The table lists 14 crystals with the rock-salt structure. For each one it gives the elastic constant C11, lattice parameter a and density. All values were calculated with LDA in SIESTA.

```
crystal,C11 (GPa),a (Å),density (g/cm³)
TaN,819.08,4.35,15.75
NbN,751.44,4.37,8.53
TiP,374.29,4.90,4.46
CuO,327.81,4.13,7.49
YAs,218.74,5.71,5.85
PbO,204.24,5.15,10.85
MgS,161.57,5.16,2.74
BaO,157.13,5.46,6.31
SnSb,148.08,6.08,7.12
SnTe,147.99,6.27,6.64
InSb,135.46,6.00,7.27
MgTe,112.58,5.89,4.95
CaTe,106.41,6.23,4.60
LiCl,85.16,4.98,2.29
```

As a rule, a higher elastic constant C11 comes with a smaller lattice parameter a. There may be exceptions. Take SnSb and LiCl. The elastic constant C11 of SnSb is higher (148.08 GPa vs. 85.16 GPa), but its lattice parameter a is larger (6.08 Å vs. 4.98 Å). This goes against the trend. LiCl has the lowest elastic constant C11 of all entries. TaN has the highest elastic constant C11.